Data for films that contain cadmium: surface energy, electron affinity, ionisation energy and minimum direct gap

This table contains calculated surface energy, electron affinity, ionisation energy and minimum direct gap for 8 films that contain cadmium. Method: PBEsol. Code: Quantum ESPRESSO.

```
crystal           crystal structure   film  surface energy (J/m²)  electron affinity (eV)  ionisation energy (eV)  minimum direct gap (eV)
RbYCdAs2(010)                Cmc2_1  7.5 Å                   0.90                     2.9                    3.43                     0.50
SrCdSbF(100)                 P4/nmm  8.9 Å                   0.57                     2.5                    3.08                     0.58
Cd2PCl(11-20)                  P3m1  8.6 Å                   0.21                     4.5                    5.35                     0.89
CdPbSe2(10-10)               P6_3mc  7.3 Å                   0.16                     3.9                    5.28                     1.36
CdS(11-20)                 wurtzite  8.2 Å                   0.39                     4.3                    6.12                     1.84
CdZnS2(110)                   I-42d  6.0 Å                   0.50                     3.9                    5.95                     2.03
CdPb3S4(11-20)                 R-3m  4.1 Å                   0.24                     3.0                    5.01                     2.07
MgZn3CdS5(11-20)                R3m  7.8 Å                   0.46                     3.8                    6.15                     2.39
```

A higher ionisation energy mostly goes with a larger minimum direct gap in these crystals. The trend does not hold for Cd2PCl(11-20) relative to CdPb3S4(11-20): ionisation energy 5.35 eV against 5.01 eV, minimum direct gap 0.89 eV against 2.07 eV. The crystal with the higher ionisation energy thus has the smaller minimum direct gap. The 4 crystals that contain sulfur have a mean ionisation energy of 5.81 eV, the remaining ones 4.29 eV.